### Results for crystals that contain caesium: band gaps

We start with 9 crystals that contain caesium. Their band gaps were calculated with HSE06@PBE in GPAW 26.7.0, and the table shows the results. Keep in mind that a different method, r2SCAN, was used to relax the crystal structures before these calculations were done. Do not mistake the mean atomic mass for a computed property, because it comes straight from the formula of each crystal.

```
crystal       structure  band gap (eV)  mean atomic mass (u)
Cs2AgAuO2          Amm2            2.5                   100
Cs2O               Pnma            3.1                    94
Cs4PdPtC4         P-3m1            2.4                    88
CsLiS          P6_3/mmc            3.3                    57
CsRbSnI5F          Imm2            1.4                   110
CsRbAl2As2O7       Imm2            4.9                    41
Cs2CdPbBr5Cl       Pmmm            1.4                   102
CsLiCl2          P4/nmm            6.5                    53
CsGeI2Br           Pmmm            2.1                   108
```

A higher mean atomic mass and a smaller band gap tend to go together in these crystals, even if not every crystal fits the pattern. Look at Cs2AgAuO2 and Cs4PdPtC4 to see that the rule is not strict: Cs2AgAuO2 has a higher mean atomic mass (100 u against 88 u), but a larger band gap (2.5 eV against 2.4 eV).